## Crystals of space group R32 that contain oxygen: mean nearest-neighbour distance, minimum optical phonon frequency and maximum zone-centre phonon frequency without LO shift

Listed here are 17 crystals of space group R32 that contain oxygen with their mean nearest-neighbour distance, minimum optical phonon frequency and maximum zone-centre phonon frequency without LO shift, as calculated with SevenNet-l3i5+D3(BJ) in SevenNet 0.13.0.

| crystal | mean nearest-neighbour distance (Å) | min. optical phonon at Γ (cm⁻¹) | max. phonon at Γ, no LO shift (cm⁻¹) |
|---|---|---|---|
| ZrIn2PbO6 | 2.107 | −248.67 | 653.4 |
| Sc2ZrPbO6 | 2.068 | −229.84 | 693.2 |
| BaAl2SnO6 | 2.010 | −223.47 | 770.9 |
| YSc2TiO6 | 2.010 | −220.50 | 634.2 |
| SrZrAl2O6 | 1.960 | −212.04 | 772.5 |
| LaScAl2O6 | 1.963 | −194.21 | 750.7 |
| SrY2SnO6 | 2.110 | −183.68 | 657.2 |
| CaZrAl2O6 | 1.936 | −183.28 | 767.5 |
| LuYSc2O6 | 2.096 | −172.75 | 687.2 |
| NdLu2YO6 | 2.187 | −166.64 | 663.3 |
| BaAl2PbO6 | 2.031 | −145.55 | 727.6 |
| LaYSc2O6 | 2.124 | −140.57 | 682.1 |
| CdSnO3 | 2.129 | 73.50 | 611.0 |
| YGaO3 | 2.077 | 126.42 | 623.4 |
| YInO3 | 2.189 | 128.99 | 576.3 |
| YAlO3 | 2.012 | 130.02 | 704.2 |
| Mg2SiCO6 | 1.559 | 171.62 | 1311.4 |

Where one crystal has a larger mean nearest-neighbour distance than another, its maximum zone-centre phonon frequency without LO shift is usually lower. LuYSc2O6 has a larger mean nearest-neighbour distance than YSc2TiO6 (2.096 Å against 2.010 Å), yet its maximum zone-centre phonon frequency without LO shift is higher: 687.2 cm⁻¹ against 634.2 cm⁻¹. The mean nearest-neighbour distance ranges from 1.559 Å for Mg2SiCO6 to 2.189 Å for YInO3. In the series YAlO3 2.012 Å, YGaO3 2.077 Å, YInO3 2.189 Å a single element is replaced by the next one down its group each time, and each replacement raises the mean nearest-neighbour distance. I list imaginary phonon frequencies in the table as negative numbers. Any such entry shows that the structure, as given, is not stable.